Mean nearest-neighbour distance, formation energy, density and density of states near the Fermi level in crystals that contain vanadium

The table below lists the mean nearest-neighbour distance, formation energy, density and density of states near the Fermi level of 11 crystals that contain vanadium, all of which I calculated with PBEsol in VASP.

| crystal | structure | mean nearest-neighbour distance (Å) | formation energy (eV/atom) | density (g/cm³) | DOS within 0.2 eV of the Fermi level (states/eV per atom) |
|---|---|---|---|---|---|
| ScV2AgO6 | P4/mmm | 2.007 | -2.18 | 5.6 | 0.38 |
| KVO2 | P4/mmm | 2.238 | -0.99 | 4.1 | 0.68 |
| Sc6VTe2 | P-62m | 2.827 | -0.57 | 4.9 | 0.74 |
| HfVN2 | R-3m | 2.134 | -1.55 | 10.7 | 0.46 |
| Zr2V | P-6m2 | 2.813 | 0.26 | 6.7 | 1.32 |
| V4Ag5 | I4/mmm | 2.587 | 0.21 | 8.9 | 0.64 |
| VCdSb2 | R3m | 2.692 | 0.40 | 6.4 | 0.88 |
| V2Si | P6_3/mmc | 2.446 | -0.42 | 5.7 | 1.13 |
| TiV | Pmmn | 2.572 | 0.15 | 5.6 | 1.37 |
| Ti3V2N5 | Immm | 2.066 | -1.65 | 5.8 | 0.61 |
| CsV2P2 | I4/mmm | 2.602 | -0.53 | 4.4 | 0.87 |

Where one crystal has a higher density of states near the Fermi level than another, its formation energy is usually higher too. The tendency does not hold for TiV and VCdSb2: with 1.37 states/eV per atom the density of states near the Fermi level of TiV is higher than the 0.88 states/eV per atom of VCdSb2, while the formation energy of TiV, 0.15 eV/atom, is lower than that of VCdSb2, 0.40 eV/atom.